Table of band gaps for crystals that contain nitrogen

For 14 crystals that contain nitrogen, the band gaps below were calculated with r2SCAN0 in VASP. The structures were relaxed beforehand with PBE. Mean atomic mass comes from the formula, not from the calculations.

| crystal | structure | mean atomic mass (u) | band gap (eV) |
|---|---|---|---|
| Zn2SiGeN4 | Pc | 36 | 4.8 |
| ScGa2BN4 | Pm | 31 | 4.6 |
| Zn4Si2GeSnN8 | P1 | 39 | 4.1 |
| ScAlN2 | P-6m2 | 25 | 3.9 |
| YScAlInN4 | P2/m | 41 | 3.7 |
| Sc2AlInN4 | Pmmm | 36 | 3.0 |
| ScAlN2 | R-3m | 25 | 3.0 |
| YSc2AlN4 | I4/mmm | 33 | 2.4 |
| Y2ScAlN4 | P2/m | 38 | 2.3 |
| Ga2PN | P-4m2 | 46 | 2.2 |
| GaInN2 | P3m1 | 53 | 2.2 |
| Sr3SbN | Pm-3m | 80 | 1.9 |
| GaIn2N3 | P3m1 | 57 | 1.9 |
| CdSiN2 | P3m1 | 42 | 1.3 |

Crystals with a larger band gap mostly have a lower mean atomic mass. Compare Zn2SiGeN4 and ScAlN2 (R-3m): the band gap is 4.8 eV against 3.0 eV, the mean atomic mass 36 u against 25 u, so Zn2SiGeN4 combines a larger band gap with a mean atomic mass that is higher. The band gap is largest for Zn2SiGeN4 (4.8 eV) and smallest for CdSiN2 (1.3 eV).